**Mean nearest-neighbour distance and density of crystals of space group Cmmm**

Listed below are the mean nearest-neighbour distance and density of 7 crystals of space group Cmmm, as calculated using MACE-MPA-0 and the MACE code.

```
crystal     mean nearest-neighbour distance (Å)  density (g/cm³)
Hf4CN3                                   2.2629            13.54
TaCr                                     2.6057            12.89
Fe2CoNi                                  2.5221             8.31
YScGa2N4                                 2.2335             5.81
La2TiAl3O9                               2.0066             5.74
SrCu3O4                                  2.0298             5.13
BaSrO4                                   1.8807             4.93
```

Among the crystals considered, TaCr has the largest mean nearest-neighbour distance (2.6057 Å) and BaSrO4 the smallest (1.8807 Å). The density tends to be higher where the mean nearest-neighbour distance is larger, although the trend is not strict. An exception is TaCr: its mean nearest-neighbour distance (2.6057 Å) is larger than that of Hf4CN3 (2.2629 Å), yet its density (12.89 g/cm³) is lower than that of Hf4CN3 (13.54 g/cm³).